We calculated the net spin moment per atom and volume per atom of 16 crystals that contain vanadium with PBEsol in the unnamed code, and the table collects the results. Unlike the other columns, the mean atomic mass comes directly from the formula, not from the calculations.

\begin{tabular}{lrrr}
\hline
crystal & net moment per atom (μB) & mean atomic mass (u) & volume per atom (Å³) \\
\hline
NaV2O5 (Pmmn) & 0.12 & 25.61 & 12.3 \\
VNF (Cmmm) & 0.33 & 27.98 & 10.4 \\
TiVMnFeO6 (R3) & 0.80 & 30.56 & 10.0 \\
Na6VWO8 (P2) & 0.06 & 31.29 & 11.6 \\
HfTiV2O8 (Pmmm) & 0.17 & 38.02 & 10.6 \\
V3GeS8 (Immm) & 0.12 & 40.16 & 17.8 \\
Nb2VWO8 (Cmm2) & 0.19 & 45.72 & 11.1 \\
Sc2V2SiGe (P4mm) & 0.10 & 48.75 & 16.4 \\
HfVO4 (Pmc2\_1) & 0.17 & 48.90 & 17.4 \\
TiVW2O8 (Cm) & 0.08 & 49.54 & 12.0 \\
HfVSn2S8 (C2/m) & 0.08 & 60.28 & 21.8 \\
CaVAsBr (Pmm2) & 0.75 & 61.46 & 24.0 \\
YV3Mn3Ge6 (P6mm) & 0.44 & 64.79 & 14.5 \\
Ta2NbVSe16 (I422) & 0.03 & 88.46 & 21.7 \\
TaVSe5 (P2/m) & 0.09 & 89.54 & 23.5 \\
LuVAg (I4mm) & 0.00 & 111.26 & 19.0 \\
\hline
\end{tabular}

CaVAsBr has the largest volume per atom in the table, 24.0 Å³, and TiVMnFeO6 the smallest, 10.0 Å³. A higher mean atomic mass tends to go with a larger volume per atom in this table. The tendency does not hold for HfTiV2O8 and NaV2O5. Although HfTiV2O8 has the higher mean atomic mass, 38.02 u compared with 25.61 u, its volume per atom of 10.6 Å³ is smaller than the 12.3 Å³ of NaV2O5. Another exception is TiVW2O8 compared with V3GeS8. Although TiVW2O8 has the higher mean atomic mass, 49.54 u against 40.16 u for V3GeS8, it has a smaller volume per atom: 12.0 Å³ against 17.8 Å³.